Crystals that contain hafnium: formation energy, density and mean nearest-neighbour distance

We calculated the formation energy, density and mean nearest-neighbour distance of 14 crystals that contain hafnium with r2SCAN. The runs were done in VASP. The table shows the results.

```
crystal	structure	formation energy (eV/atom)	density (g/cm³)	mean nearest-neighbour distance (Å)
ZrHfV4	Pmma	0.0598	8.0	2.6515
HfTi2MoSi4	Pmm2	-0.3802	6.5	2.5660
HfSn3S8	I-42m	-0.6063	5.0	2.4716
Hf4Ta2NbC7	C2/m	-1.0209	12.6	2.2594
Hf2Ta3C5	I4/mmm	-0.9155	13.7	2.2346
Hf2Ti2NbC3N2	Imm2	-1.3841	9.2	2.2043
BaCaHf2O6	I4mm	-3.6782	7.4	2.1635
ZrHfTi2N2	Amm2	-1.4324	7.8	2.1443
CaSc2HfO6	P4/mmm	-3.0723	5.4	2.1228
HfC2	P6/mmm	0.7291	11.7	2.0603
HfNbO4	P2_12_12	-3.2781	7.7	1.9947
Hf2WGeO8	P2	-2.8014	7.4	1.9508
ZrHfTiGeO8	P222	-3.2200	6.9	1.8846
HfTi2VO8	Cm	-3.2936	5.0	1.8628
```

Crystals with a larger mean nearest-neighbour distance mostly have a higher formation energy. Hf4Ta2NbC7 is an exception. Its mean nearest-neighbour distance is larger than that of HfC2 (2.2594 Å against 2.0603 Å). But its formation energy is lower: -1.0209 eV/atom against 0.7291 eV/atom. The largest value of the mean nearest-neighbour distance is 2.6515 Å, for ZrHfV4. The smallest is 1.8628 Å, for HfTi2VO8.